Calculated maximum zone-centre phonon frequency without LO shift, formation energy and volume per atom of crystals of space group P3m1

For 13 crystals of space group P3m1, we calculated the maximum zone-centre phonon frequency without LO shift, formation energy and volume per atom with optB88-vdW, using CP2K, and the results are collected in the table below.

```
crystal,"max. phonon at Γ, no LO shift (cm⁻¹)",formation energy (eV/atom),volume per atom (Å³)
HfTiNbN3,550.5,-1.7980,10.7
CdSiN2,1041.2,-0.2051,12.5
Li2BrCl,383.7,-1.9625,22.7
Ti3Se5S,342.9,-1.2713,22.0
SnSeS,287.3,-0.3723,25.5
NbWSe2S2,389.7,-0.9358,20.5
Hf2TeSe2S,287.6,-1.4052,25.9
GaIn2Sb2As,206.1,-0.1368,32.5
SiGe,466.2,0.0390,22.1
ZrSeS,306.9,-1.6220,24.5
HfSnSe2S2,314.0,-1.0073,24.9
ZnCdAsCl,244.3,-0.5335,27.3
Sc6TeSe5,284.1,-1.4853,23.6
```

Crystals with a higher maximum zone-centre phonon frequency without LO shift tend to have a smaller volume per atom. The trend does not hold for Hf2TeSe2S and Sc6TeSe5. Although the maximum zone-centre phonon frequency without LO shift of Hf2TeSe2S, 287.6 cm⁻¹, is higher than that of Sc6TeSe5, 284.1 cm⁻¹, its volume per atom is larger, at 25.9 Å³ against 23.6 Å³. Of all the entries, CdSiN2 reaches the highest maximum zone-centre phonon frequency without LO shift, 1041.2 cm⁻¹, whereas GaIn2Sb2As shows the lowest, 206.1 cm⁻¹.